The table below lists the entropy at 298 K, shear modulus and lattice parameter a of 18 crystals of the CsCl type, all calculated with PET-OMAD-S in UPET.

\begin{tabular}{lrrr}
\hline
crystal & entropy at 298 K (J/(K·mol of atoms)) & shear modulus (GPa) & a (Å) \\
\hline
BaHg & 59.41 & 14.1 & 4.096 \\
CsCl & 51.38 & 10.5 & 4.063 \\
TlHg & 67.91 & 2.8 & 3.757 \\
YAu & 50.12 & 34.4 & 3.547 \\
LuZn & 44.55 & 37.1 & 3.426 \\
LuPd & 49.09 & 34.6 & 3.395 \\
ScZn & 35.49 & 41.2 & 3.300 \\
LuRu & 39.98 & 52.9 & 3.287 \\
MgAg & 37.62 & 27.1 & 3.280 \\
InRh & 36.98 & 31.8 & 3.188 \\
ZnAu & 47.33 & 20.5 & 3.126 \\
LiAg & 33.56 & 14.5 & 3.107 \\
MgRh & 29.27 & 62.6 & 3.081 \\
VMo & 27.00 & 50.9 & 3.036 \\
GaIr & 36.00 & 72.2 & 3.019 \\
AlIr & 27.27 & 113.7 & 2.989 \\
AlRh & 25.34 & 99.1 & 2.970 \\
AlCo & 20.96 & 114.3 & 2.822 \\
\hline
\end{tabular}

No crystal in the table has a shear modulus above that of AlCo, which comes to 114.3 GPa, and none falls below that of TlHg, at 2.8 GPa. A higher entropy at 298 K tends to go with a lower shear modulus in this table. The trend is not without exceptions. The entropy at 298 K of LuZn is higher than that of LiAg, 44.55 J/(K·mol of atoms) compared with 33.56 J/(K·mol of atoms), but the shear modulus of LuZn is higher: 37.1 GPa against 14.5 GPa. The shear modulus goes up at some steps and down at others in AlCo 114.3 GPa, AlRh 99.1 GPa, AlIr 113.7 GPa, where one element descends its group.